## Table of formation energy, density of states near the Fermi level, density and volume per atom for crystals that contain carbon

This table holds 16 crystals that contain carbon. For each one it gives the formation energy, density of states near the Fermi level, density and volume per atom, as calculated with PBEsol in CP2K 2026.2.

| crystal | structure | formation energy (eV/atom) | DOS within 0.2 eV of the Fermi level (states/eV per atom) | density (g/cm³) | volume per atom (Å³) |
|---|---|---|---|---|---|
| In2Ni6C | Fm-3m | -0.1494 | 0.7 | 9.288 | 11.8 |
| TiTaSi2C4 | P3m1 | -0.0676 | 0.3 | 5.795 | 11.9 |
| WSi2C3 | P3m1 | 0.1154 | 0.3 | 6.838 | 11.2 |
| Si5Ge2SnC2 | R3m | 0.5143 | 0.3 | 4.051 | 17.6 |
| Ta3NbC4 | Pmmm | -0.7167 | 0.3 | 13.019 | 10.9 |
| Ge3Pb2C | P3m1 | 0.6240 | 0.2 | 7.009 | 25.4 |
| HfAl2W3C2 | P3m1 | -0.2532 | 0.4 | 12.201 | 13.7 |
| TaC | NiAs type | -0.3760 | 0.4 | 13.925 | 11.5 |
| Zr3TaC4 | Pm-3m | -0.9089 | 0.2 | 8.566 | 12.2 |
| TaSiC2 | R3m | 0.0570 | 0.4 | 7.940 | 12.2 |
| Ti2CN | P4/mmm | -1.4878 | 0.3 | 5.268 | 9.6 |
| Zr2Ti2CN3 | R3m | -1.7052 | 0.3 | 6.337 | 10.9 |
| HfAg3C | Pm-3m | 0.8927 | 0.9 | 10.698 | 16.0 |
| Si2GeC | R3m | 0.3830 | 0.2 | 3.902 | 15.0 |
| AlFe3C | Pm-3m | -0.1663 | 0.9 | 6.651 | 10.3 |
| WSi4C5 | R3m | -0.0152 | 0.2 | 5.447 | 10.9 |

- Of all crystals here, HfAg3C has the highest formation energy. Its value is 0.8927 eV/atom. The lowest formation energy belongs to Zr2Ti2CN3, with -1.7052 eV/atom.
- In most cases, a crystal with a higher formation energy also has a larger volume per atom. This is a tendency, not a law.
- Among the departures from this tendency is WSi4C5. Its formation energy of -0.0152 eV/atom exceeds the -0.9089 eV/atom of Zr3TaC4, whereas its volume per atom (10.9 Å³) is smaller than the 12.2 Å³ found for Zr3TaC4.
- Group the crystals that contain titanium. There are 3 of them, with a mean formation energy of -1.0869 eV/atom. The others average 0.0001 eV/atom.